This table gives the work function and density of states near the Fermi level of 9 films with (110) faces, as obtained from revPBE calculations carried out in VASP. The crystal structures used here had been relaxed beforehand with PBEsol.

<table>
<tr><th>crystal</th><th>crystal structure</th><th>film</th><th>work function (eV)</th><th>DOS within 0.2 eV of the Fermi level (states/eV per atom)</th></tr>
<tr><td>Cd2SeS(110)</td><td>P4/mmm</td><td>8.3 Å</td><td>4.897</td><td>0.1</td></tr>
<tr><td>PtRh(110)</td><td>P4/mmm</td><td>9.6 Å</td><td>5.243</td><td>1.9</td></tr>
<tr><td>Fe2PdPt(110)</td><td>Pmmm</td><td>6.5 Å</td><td>4.721</td><td>0.8</td></tr>
<tr><td>MoB4(110)</td><td>Immm</td><td>10.1 Å</td><td>4.916</td><td>0.2</td></tr>
<tr><td>Ti2HgSn(110)</td><td>Pmmm</td><td>4.8 Å</td><td>4.114</td><td>1.2</td></tr>
<tr><td>ZrHfN2(110)</td><td>P4/mmm</td><td>11.3 Å</td><td>2.053</td><td>0.3</td></tr>
<tr><td>WMoN(110)</td><td>Imma</td><td>7.4 Å</td><td>4.149</td><td>0.6</td></tr>
<tr><td>TaC(110)</td><td>rock salt</td><td>15.7 Å</td><td>3.916</td><td>0.3</td></tr>
<tr><td>CoSi2(110)</td><td>fluorite</td><td>9.4 Å</td><td>4.781</td><td>0.6</td></tr>
</table>

We find no clear connection between the density of states near the Fermi level and the work function for these crystals. The density of states near the Fermi level is highest for PtRh(110) (1.9 states/eV per atom) and lowest for Cd2SeS(110) (0.1 states/eV per atom).